For 10 crystals that contain antimony, the table reports mean nearest-neighbour distance, elastic constant C11 and longitudinal speed of sound. All entries come from MACE-MPA-0 calculations run in MACE.

| crystal | structure | mean nearest-neighbour distance (Å) | C11 (GPa) | longitudinal speed of sound (km/s) |
|---|---|---|---|---|
| SrSbNO2 | I4/mcm | 2.176 | 214.9 | 6.329 |
| SbO | Pm-3m | 2.338 | 181.0 | 4.853 |
| Lu3Sb2S | P-3m1 | 2.899 | 115.5 | 3.761 |
| Y3Sb2S | P-3m1 | 2.968 | 107.1 | 4.516 |
| SrLi3AuSb2 | R3m | 2.839 | 84.2 | 3.402 |
| In6SbAs5 | P3m1 | 2.694 | 80.0 | 3.729 |
| AlSb | Pa-3 | 2.680 | 79.8 | 4.234 |
| Ga2InB2Sb5 | R3m | 2.469 | 76.8 | 3.864 |
| BaSrBiSb5 | P4/mmm | 3.494 | 54.9 | 2.846 |
| Ge3Sb4 | P31c | 2.715 | 37.3 | 2.661 |

Crystals with a higher longitudinal speed of sound mostly have a higher elastic constant C11 as well, though not without exceptions. Consider Ga2InB2Sb5 and SrLi3AuSb2. Although the longitudinal speed of sound of Ga2InB2Sb5 is higher (3.864 km/s against 3.402 km/s), its elastic constant C11 is lower: 76.8 GPa against 84.2 GPa. Among all entries, SrSbNO2 shows the highest elastic constant C11 (214.9 GPa) and Ge3Sb4 the lowest (37.3 GPa).